This table lists the density and volume per atom of 8 crystals of two elements, calculated with EAM in LAMMPS. No calculation is needed for the mean atomic mass, since the formula fixes it.

```
crystal	structure	density (g/cm³)	volume per atom (Å³)	mean atomic mass (u)
TaAg	CsCl type	13.312	18.014	144
AgPt	CsCl type	15.762	15.958	151
WMo	Pmm2	14.647	15.860	140
WMo4	I4/m	11.989	15.725	114
Al3Cu4	I4/mmm	5.849	13.592	48
AlCu3	P-6m2	6.946	13.007	54
CuPt	C2	16.760	12.812	129
FeCo5	P-3m1	8.658	11.204	58
```

Among these, TaAg has the largest volume per atom (18.014 Å³) and FeCo5 has the smallest volume per atom (11.204 Å³). In most cases, the crystals with a larger volume per atom also show a higher mean atomic mass. Al3Cu4 and CuPt go against the trend. With 13.592 Å³ against 12.812 Å³, Al3Cu4 has the larger volume per atom, yet its mean atomic mass of 48 u is lower than the 129 u of CuPt. Compare AlCu3 and CuPt: almost the same volume per atom, at 13.007 Å³ and 12.812 Å³, but a mean atomic mass of 54 u against 129 u. The mean volume per atom is 13.137 Å³ across the 3 crystals that contain copper, compared with 15.352 Å³ across the others.